## Calculated bulk modulus, band gap and shear modulus of crystals of two elements

The table lists the calculated bulk modulus, band gap and shear modulus of 12 crystals of two elements, obtained with vdW-DF-C09 in SIESTA 5.4.2.

\begin{tabular}{lrrr}
\hline
crystal & bulk modulus (GPa) & band gap (eV) & shear modulus (GPa) \\
\hline
WO3 (ReO3 type) & 248.39 & 0.4 & 129.6 \\
SiO2 (I4\_1/amd) & 228.31 & 5.8 & 149.8 \\
Al2Ru (I4/mmm) & 174.31 & 0.0 & 125.6 \\
BN (P6\_3/mmc) & 163.59 & 3.0 & 105.5 \\
CdAg (CsCl type) & 102.68 & 0.0 & 27.4 \\
InP (wurtzite) & 64.20 & 0.6 & 29.6 \\
Mg3P2 (P-3m1) & 62.92 & 1.2 & 31.8 \\
TiS2 (CdI2 type) & 48.33 & 0.0 & 35.8 \\
BiSb (R3m) & 39.50 & 0.0 & 20.1 \\
MnCl2 (R-3m) & 29.88 & 1.4 & 14.6 \\
MgCl2 (CdI2 type) & 26.89 & 5.5 & 16.3 \\
CdCl2 (CdI2 type) & 26.12 & 3.6 & 12.6 \\
\hline
\end{tabular}

The 3 crystals that contain chlorine have a mean band gap of 3.5 eV, the others one of 1.2 eV. Across the table, band gap does not follow bulk modulus in any evident way.